## Point defects in crystals that contain sulfur: maximum shift of a host atom, gap between filled and empty levels and outward shift of the neighbours

Here we consider 9 point defects in crystals that contain sulfur and report their maximum shift of a host atom, gap between filled and empty levels and outward shift of the neighbours, which were calculated at the PBE+D3(BJ) level with Quantum ESPRESSO 7.5.

| crystal | crystal structure | defect | max. shift of a host atom (Å) | gap between filled and empty levels (eV) | mean outward shift of neighbours (Å) |
|---|---|---|---|---|---|
| BiSCl | Pnma | S-on-Cl antisite, cell of 24 atoms | 0.068 | 0.20 | −0.039 |
| GaIn3Se3S | P3m1 | Se vacancy (site 1 of 3), cell of 31 atoms | 0.288 | 0.47 | −0.283 |
| Ga2In2Se3S | R3m | Ga-on-In antisite (site 1 of 2), cell of 32 atoms | 0.168 | 0.43 | −0.142 |
| In2SeS | R3m | Se-on-S antisite, cell of 28 atoms | 0.044 | 0.46 | 0.040 |
| AlPS4 | P222 | P vacancy (site 1 of 2), cell of 23 atoms | 0.724 | 0.00 | −0.315 |
| SnS2 | P6_3mc | Sn-on-S antisite (site 1 of 2), cell of 24 atoms | 0.612 | 0.00 | 0.067 |
| Bi4Te3S3 | R3m | Bi vacancy (site 3 of 4), cell of 29 atoms | 0.860 | 0.00 | 0.257 |
| GaInS2 | R3m | In vacancy, cell of 27 atoms | 1.740 | 0.00 | −0.465 |
| CuBiSCl2 | Cmcm | Bi-on-S antisite, cell of 30 atoms | 0.812 | 0.00 | 0.351 |

The maximum shift of a host atom ranges from 0.044 Å for the Se-on-S antisite in In2SeS to 1.740 Å for the In vacancy in GaInS2. On the whole, the gap between filled and empty levels is smaller where the maximum shift of a host atom is larger, although the trend is not strict. Among the departures from this tendency is the Se vacancy in GaIn3Se3S. Its maximum shift of a host atom of 0.288 Å exceeds the 0.068 Å of the S-on-Cl antisite in BiSCl, whereas its gap between filled and empty levels (0.47 eV) is larger than the 0.20 eV found for the S-on-Cl antisite in BiSCl.